# Computed Fermi velocity and density of states near the Fermi level for a set of crystals of the CsCl type

The table lists the Fermi velocity and density of states near the Fermi level of 10 crystals of the CsCl type, calculated with PBEsol in Elk. Structures had been relaxed with r2SCAN before these calculations.

```
crystal  mean Fermi velocity (×10⁵ m/s)  DOS within 0.2 eV of the Fermi level (states/eV per atom)
AlPd                             10.455                                                       0.32
InPd                              9.941                                                       0.37
BePd                              5.996                                                       0.41
SnTe                              7.334                                                       0.72
AlRu                              5.630                                                       0.78
ScRu                              5.135                                                       0.94
LaMg                              3.412                                                       1.06
MgSc                              3.085                                                       1.25
AgRu                              3.613                                                       1.51
NbRu                              3.151                                                       1.55
```

Where the Fermi velocity is higher, the density of states near the Fermi level is mostly lower. SnTe goes against this: its Fermi velocity is higher than that of BePd (7.334 ×10⁵ m/s against 5.996 ×10⁵ m/s), yet its density of states near the Fermi level is higher (0.72 states/eV per atom against 0.41 states/eV per atom). The 3 crystals that contain palladium have a mean density of states near the Fermi level of 0.37 states/eV per atom, the others one of 1.12 states/eV per atom.